Listed below are 12 crystals that contain manganese with their net spin moment per atom and volume per atom. All values were calculated with PBE+U in VASP 6.6.1.

| crystal | net moment per atom (μB) | volume per atom (Å³) |
|---|---|---|
| BaMnO3 (R3m) | 0.200 | 13.46 |
| MnFe4O7 (C2/c) | 0.000 | 13.78 |
| Ba2MnO3 (C2/c) | 0.000 | 18.47 |
| Sr3Mn2WO9 (P6_3mc) | 0.533 | 13.40 |
| CsVMnF6 (Imma) | 0.000 | 17.58 |
| CaScMnO4 (P2_12_12_1) | 0.000 | 13.61 |
| V2Mn5SbO12 (C2/m) | 1.200 | 10.98 |
| Li5Mn2Ni5O12 (C2) | 0.625 | 8.88 |
| MnCu2S3O9 (P-1) | 0.267 | 15.40 |
| NaMn2PbF9 (C2/c) | 0.615 | 14.18 |
| Mn2AgBiO6 (Cmmm) | 0.600 | 11.42 |
| Ba6MnCo3O12 (C2) | 0.273 | 14.74 |

A tendency can be seen for the net spin moment per atom to be smaller where the volume per atom is larger. An exception is seen with MnCu2S3O9 and CaScMnO4: MnCu2S3O9 has the larger volume per atom (15.40 Å³ against 13.61 Å³), yet its net spin moment per atom (0.267 μB) is larger than that of CaScMnO4 (0.000 μB).

The tendency is also broken by NaMn2PbF9 and BaMnO3. Although a larger volume per atom is found for NaMn2PbF9 (14.18 Å³, compared with 13.46 Å³ for BaMnO3), its net spin moment per atom, 0.615 μB, is larger than the 0.200 μB of BaMnO3. The mean volume per atom is 15.56 Å³ among the 3 crystals that contain barium and 13.25 Å³ among the others. Similar values of volume per atom, 13.40 Å³ for Sr3Mn2WO9 and 13.61 Å³ for CaScMnO4, go here with clearly different net spin moments per atom: 0.533 μB and 0.000 μB. The largest volume per atom in the table is found for Ba2MnO3 (18.47 Å³), and the smallest for Li5Mn2Ni5O12 (8.88 Å³).